We calculated the volume per atom, maximum atomic spin moment and formation energy of 6 crystals that contain cobalt with PBE+U, using VASP 6.6.1, and collect the values below. The mean atomic mass listed here is derived from the formula rather than calculated.

\begin{tabular}{lrrrrr}
\hline
crystal & structure & volume per atom (Å³) & max. spin moment of an atom (μB) & formation energy (eV/atom) & mean atomic mass (u) \\
\hline
Ti2CoNiO6 & R3 & 10.46 & 2.7 & -2.62 & 31 \\
VCo2O5 & Cmc2\_1 & 11.55 & 2.9 & -1.68 & 31 \\
AlInCo3O6 & Cm & 11.83 & 2.7 & -1.94 & 38 \\
CaCo2Sb2O7 & C2 & 16.35 & 2.9 & -1.80 & 43 \\
Cd2CoGe2O7 & P-42\_1m & 14.47 & 2.7 & -1.71 & 45 \\
EuFe12Co & Fm-3c & 13.70 & 6.7 & 0.10 & 63 \\
\hline
\end{tabular}

The volume per atom spans from 10.46 Å³ for Ti2CoNiO6 to 16.35 Å³ for CaCo2Sb2O7. In most pairs of crystals, the one with the higher mean atomic mass also has the larger volume per atom. Compare EuFe12Co and CaCo2Sb2O7: the mean atomic mass is 63 u for EuFe12Co and 43 u for CaCo2Sb2O7, while the volume per atom is 13.70 Å³ and 16.35 Å³. Against the tendency, the volume per atom of EuFe12Co is smaller.